### Density of states near the Fermi level and change in volume per atom of point defects in crystals that contain silicon

The following table gives calculated values of density of states near the Fermi level and change in volume per atom for 11 point defects in crystals that contain silicon. All values were obtained with PBE in the unnamed plane-wave code.

```
crystal      crystal structure                      defect  DOS within 0.4 eV of the Fermi level (states/eV per atom)  change in volume (%)
MoSi3C4                     Cm  Ga-doped, cell of 32 atoms                                                      0.233                  1.03
Pt3IrSi4                    Pm                    8.33% Ga                                                      0.247                  0.76
SiGe2Sn                     Pm                    16.7% Sb                                                      0.255                  4.76
Pt2Si3                P6_3/mmc  Fe-doped, cell of 30 atoms                                                      0.305                 -1.96
Pt8Si5Ge3                   Pm  Bi-doped, cell of 32 atoms                                                      0.312                  2.86
Ni6Pt2Si7Ge                 Pm                    8.33% Al                                                      0.370                  2.33
ZrTiPt2Si4                  Pm                    12.5% Au                                                      0.443                  1.07
Ti7PtSi8                    Pm  Al-doped, cell of 32 atoms                                                      0.582                  0.63
CrCo2Si                Heusler  Sn-doped, cell of 32 atoms                                                      0.636                  2.54
TiVSiGe                   Pmm2  Ag-doped, cell of 32 atoms                                                      0.767                  0.81
LaRu3Si2                P6/mmm                    8.33% Ga                                                      0.813                  0.29
```

Within this set of crystals, the density of states near the Fermi level does not appear to depend on the change in volume per atom in any systematic way. Of the crystals in the table, 4 contain germanium. Their mean change in volume per atom is 2.69 %, while that of the remaining crystals is 0.62 %. At the extremes of the table are SiGe2Sn with 16.7% Sb, whose change in volume per atom of 4.76 % is the largest change in volume per atom listed, and Fe-doped Pt2Si3, whose change in volume per atom of -1.96 % is the smallest change in volume per atom.